## Computed mean nearest-neighbour distance, Young's modulus, longitudinal speed of sound and maximum zone-centre phonon frequency without LO shift for crystals that contain calcium

The following table gives mean nearest-neighbour distance, Young's modulus, longitudinal speed of sound and maximum zone-centre phonon frequency without LO shift for 10 crystals that contain calcium. The values were obtained from PET-MAD-S 1.6 calculations performed with UPET 0.3.1.

| crystal | mean nearest-neighbour distance (Å) | Young's modulus (GPa) | longitudinal speed of sound (km/s) | max. phonon at Γ, no LO shift (cm⁻¹) |
|---|---|---|---|---|
| BaCaW2O8 (I-4) | 1.9218 | 79 | 4.3 | 937.50 |
| CaLiInF6 (P-31c) | 2.0619 | 74 | 5.1 | 528.60 |
| CaWS4 (I4_1/a) | 2.3248 | 45 | 4.0 | 471.77 |
| CaPbF4 (P2_1/m) | 2.3447 | 58 | 3.6 | 373.19 |
| CaLiIn2 (F-43m) | 3.1392 | 13 | 3.0 | 250.87 |
| Ca4ZnBi (P4mm) | 3.1803 | 44 | 3.7 | 221.17 |
| Ca2ZnBi2 (Ibam) | 2.9257 | 49 | 3.1 | 194.12 |
| CaLa2Se4 (I-42d) | 2.9932 | 75 | 4.1 | 187.16 |
| Ca2InAg (Amm2) | 3.0830 | 47 | 3.6 | 185.35 |
| Ca2AgSb (Heusler) | 3.2663 | 56 | 3.8 | 172.23 |

The longitudinal speed of sound ranges from 3.0 km/s for CaLiIn2 to 5.1 km/s for CaLiInF6. Crystals with a higher longitudinal speed of sound tend to have a higher Young's modulus as well. The tendency does not hold for CaWS4 and CaPbF4. Although CaWS4 has a higher longitudinal speed of sound (4.0 km/s, against 3.6 km/s for CaPbF4), its Young's modulus of 45 GPa is lower than the 58 GPa of CaPbF4.